For 10 crystals of space group Cmmm that contain oxygen, we calculated the formation energy, mean nearest-neighbour distance and density with PBEsol, using the unnamed plane-wave code. The results are collected in the following table.

| crystal | formation energy (eV/atom) | mean nearest-neighbour distance (Å) | density (g/cm³) |
|---|---|---|---|
| TiTa2NbO8 | -2.7669 | 2.0097 | 7.66 |
| Ba2CoCu2SeSO2 | -1.3409 | 2.3062 | 6.58 |
| GeSn3O8 | -1.7145 | 1.9728 | 6.72 |
| VSbO4 | -1.8151 | 1.9870 | 5.93 |
| TiSiO4 | -2.8981 | 1.8247 | 4.26 |
| TiGeO4 | -2.4274 | 1.9116 | 5.15 |
| SrCu2O3 | -1.3728 | 2.0060 | 5.59 |
| TiSnO4 | -2.4078 | 1.9784 | 5.67 |
| LaGdCuO4 | -2.6909 | 2.1440 | 7.59 |
| TaBiO4 | -2.1218 | 2.0374 | 8.92 |

In most cases, the crystal with the larger mean nearest-neighbour distance also has the higher density. Ba2CoCu2SeSO2 and TiTa2NbO8 go against this tendency. With a mean nearest-neighbour distance of 2.3062 Å, Ba2CoCu2SeSO2 is above TiTa2NbO8 (2.0097 Å), while the density of Ba2CoCu2SeSO2, 6.58 g/cm³, is lower than that of TiTa2NbO8, 7.66 g/cm³.

These calculations say nothing about whether every crystal here can be made, and some are known only on paper.